## Properties of crystals of space group P-6m2: elastic constant C13 and longitudinal speed of sound

This table collects calculated elastic constant C13 and longitudinal speed of sound for 7 crystals of space group P-6m2. All values come from PET-OMAD-S calculations carried out in UPET.

<table>
<tr><th>crystal</th><th>C13 (GPa)</th><th>longitudinal speed of sound (km/s)</th></tr>
<tr><td>ZrNb2MoN4</td><td>191</td><td>7.6</td></tr>
<tr><td>TiAlMoC</td><td>95</td><td>7.2</td></tr>
<tr><td>Al3InAg4</td><td>86</td><td>3.9</td></tr>
<tr><td>Al3Rh</td><td>76</td><td>5.5</td></tr>
<tr><td>Al3Pt</td><td>82</td><td>4.4</td></tr>
<tr><td>Cu3AuSn4</td><td>58</td><td>3.7</td></tr>
<tr><td>TiNbIr6</td><td>178</td><td>5.4</td></tr>
</table>

A higher elastic constant C13 generally goes with a higher longitudinal speed of sound in this table, with some exceptions. Compared with Al3Rh, Al3InAg4 has the higher elastic constant C13 (86 GPa against 76 GPa) and yet the lower longitudinal speed of sound (3.9 km/s against 5.5 km/s). The longitudinal speed of sound ranges from 3.7 km/s for Cu3AuSn4 to 7.6 km/s for ZrNb2MoN4.